# Computed density of states near the Fermi level, change in volume per atom and distance to the site's neighbours of point defects in crystals that contain silver

Below are 6 point defects in crystals that contain silver. Their density of states near the Fermi level, change in volume per atom and distance to the site's neighbours come from calculations with HSE12s, run in the unnamed plane-wave code.

```
crystal,crystal structure,defect,DOS within 0.4 eV of the Fermi level (states/eV per atom),change in volume (%),mean distance to neighbours (Å)
BaMgAgGe2,I-4m2,"In-doped, cell of 45 atoms",0.243,1.2,2.84
TiAg,P4/nmm,"Ta-doped, cell of 32 atoms",0.395,0.1,2.89
Ag3Pt,Cu3Au type,"Co-doped, cell of 32 atoms",0.208,0.0,2.88
AgPtBi2,P-3m1,"Sb-doped, cell of 36 atoms",0.306,-0.5,2.85
Ag,P6_3/mmc,"Zn-doped, cell of 36 atoms",0.212,-0.5,2.91
AgBF5,P4/n,5% O,0.263,-1.3,1.92
```

We find no clear trend connecting change in volume per atom and distance to the site's neighbours for these crystals. Of all the crystals here, In-doped BaMgAgGe2 has the largest change in volume per atom, with 1.2 %. The smallest change in volume per atom is found for AgBF5 with 5% O, with -1.3 %.